Zinc-doped crystals: calculated maximum gap near the Fermi level, change in volume per atom and distance to the site's neighbours

We report the maximum gap near the Fermi level, change in volume per atom and distance to the site's neighbours of 9 zinc-doped crystals. Each value was calculated with PBEsol, as implemented in VASP 6.6.1.

| crystal | crystal structure | defect | max. gap near the Fermi level (eV) | change in volume (%) | mean distance to neighbours (Å) |
|---|---|---|---|---|---|
| Ga2CuAsS2 | I-4m2 | Zn-doped, cell of 30 atoms | 0.22 | -0.2 | 2.3702 |
| Al3BAs2P2 | P3m1 | Zn-doped, cell of 32 atoms | 0.32 | 2.4 | 2.2957 |
| Al4Ga3Sb3As4 | R3m | Zn-doped, cell of 42 atoms | 0.36 | -0.4 | 2.5154 |
| Ga2InN3 | P3m1 | Zn-doped, cell of 36 atoms | 0.41 | 0.2 | 2.0513 |
| ScAlGaN3 | I4mm | Zn-doped, −2% biaxial strain in the (001) plane, cell of 30 atoms | 0.73 | 1.4 | 2.2100 |
| GaIn3P4 | P-43m | Zn-doped, cell of 32 atoms | 0.81 | -0.2 | 2.3754 |
| AlP | I-4m2 | Zn-doped, −2% biaxial strain in the (001) plane, cell of 32 atoms | 1.23 | -0.1 | 2.3373 |
| Al7Te10 | R32 | Zn-doped, cell of 34 atoms | 1.49 | -0.2 | 2.6133 |
| NaGaSi2O6 | C2/c | Zn-doped, cell of 40 atoms | 4.26 | 0.9 | 2.0650 |

Crystals with a larger distance to the site's neighbours tend to have a smaller change in volume per atom. The trend does not hold for Zn-doped Al3BAs2P2 and Zn-doped Ga2InN3. Although the distance to the site's neighbours of Zn-doped Al3BAs2P2 is larger (2.2957 Å compared with 2.0513 Å), its change in volume per atom is larger, at 2.4 % against 0.2 %. The change in volume per atom is largest for Zn-doped Al3BAs2P2 (2.4 %) and smallest for Zn-doped Al4Ga3Sb3As4 (-0.4 %).